The values below were calculated, not measured. They cover density and volume per atom for 13 crystals of three elements and were obtained with PET-OMAD-S in UPET.

| crystal | density (g/cm³) | volume per atom (Å³) |
|---|---|---|
| Ta3WSi2 (Fmm2) | 14.1 | 15.39 |
| NiCuRu (Imm2) | 10.5 | 11.78 |
| Cu8SiGe3 (I4mm) | 7.9 | 13.15 |
| BaRuO3 (P6_3/mmc) | 7.2 | 13.24 |
| NiPtSi4 (P4/mmm) | 7.0 | 14.51 |
| RuGeO4 (Cmmm) | 6.6 | 10.02 |
| W2MoO9 (P4/mmm) | 6.1 | 13.73 |
| Ge2SeS (P4/mmm) | 5.2 | 20.28 |
| Ti3V2Si3 (P6_3/mcm) | 4.9 | 14.04 |
| VGaS4 (Cmmm) | 3.7 | 18.39 |
| Ca4Te3Se (P-4m2) | 3.6 | 35.77 |
| LiInS2 (Pmmm) | 3.2 | 23.76 |
| Mg2ZnS3 (I-4m2) | 2.7 | 21.39 |

At the top of the range in volume per atom stood Ca4Te3Se with 35.77 Å³, and at the bottom RuGeO4 with 10.02 Å³. A tendency showed between density and volume per atom: as one rose, the other mostly fell. Ta3WSi2 and RuGeO4 did not fit the tendency. Ta3WSi2 had the higher density, 14.1 g/cm³ against 6.6 g/cm³, and still the larger volume per atom, 15.39 Å³ against 10.02 Å³. Mean atomic mass explains why Ta3WSi2 was denser than RuGeO4 even with a larger volume per atom. Its atoms averaged 130.5 u, those of RuGeO4 only 39.6 u, and density is the mean atomic mass divided by the volume per atom. Crystals that contain ruthenium, 3 in all, averaged 11.68 Å³ in volume per atom, against 19.04 Å³ for the remaining ones.